**Formation energy, density of states near the Fermi level and mean nearest-neighbour distance of crystals of space group Cmmm**

The formation energy, density of states near the Fermi level and mean nearest-neighbour distance of 11 crystals of space group Cmmm are tabulated below. I obtained them from calculations with PBEsol, carried out in VASP.

| crystal | formation energy (eV/atom) | DOS within 0.2 eV of the Fermi level (states/eV per atom) | mean nearest-neighbour distance (Å) |
|---|---|---|---|
| V2O5 | -2.22 | 0.184 | 1.80 |
| TaZn2 | -0.06 | 0.293 | 2.73 |
| Al4NiCuIr2 | -0.70 | 0.300 | 2.53 |
| PtPb3S4 | -0.31 | 0.335 | 2.64 |
| Zr3TiN4 | -1.92 | 0.387 | 2.22 |
| Zn4Ni3Ag | -0.20 | 0.388 | 2.51 |
| Al4CoNiIr2 | -0.79 | 0.407 | 2.50 |
| Zr2TiNbN4 | -1.74 | 0.410 | 2.19 |
| Al4CoIr | -0.54 | 0.425 | 2.48 |
| AlIn | 0.19 | 0.465 | 3.05 |
| HfWO4 | -2.60 | 0.712 | 2.02 |

No crystal in the table exceeds HfWO4 in density of states near the Fermi level (0.712 states/eV per atom), and none falls below V2O5 (0.184 states/eV per atom). There is no consistent pattern linking density of states near the Fermi level to mean nearest-neighbour distance among these entries.